Density of states near the Fermi level and mean nearest-neighbour distance of films with (10-10) faces that contain ruthenium

The table below gives density of states near the Fermi level and mean nearest-neighbour distance for 7 films with (10-10) faces that contain ruthenium, all calculated with PBEsol using VASP.

```
crystal	crystal structure	film	DOS within 0.2 eV of the Fermi level (states/eV per atom)	mean nearest-neighbour distance (Å)
Ni2RuSi6(10-10)	P-3m1	10.0 Å	0.328	2.32
NiRuSi(10-10)	P-62m	11.5 Å	1.011	2.38
Al9Cu7Ru2(10-10)	–	7 Å, Ru at the surface	0.442	2.46
ZrRuP(10-10)	P-62m	5.6 Å	0.827	2.50
IrRu(10-10)	P-3m1	7.0 Å	1.214	2.59
PdRu(10-10)	–	9 Å, Ru at the surface	1.848	2.62
ZrRu2(10-10)	P6_3/mmc	8.9 Å	1.417	2.64
```

Where the density of states near the Fermi level is higher, the mean nearest-neighbour distance is usually larger too. One exception is NiRuSi(10-10): its density of states near the Fermi level is higher than that of Al9Cu7Ru2(10-10) (1.011 states/eV per atom against 0.442 states/eV per atom), yet its mean nearest-neighbour distance is smaller (2.38 Å against 2.46 Å). The largest mean nearest-neighbour distance in the table belongs to ZrRu2(10-10) (2.64 Å), the smallest to Ni2RuSi6(10-10) (2.32 Å).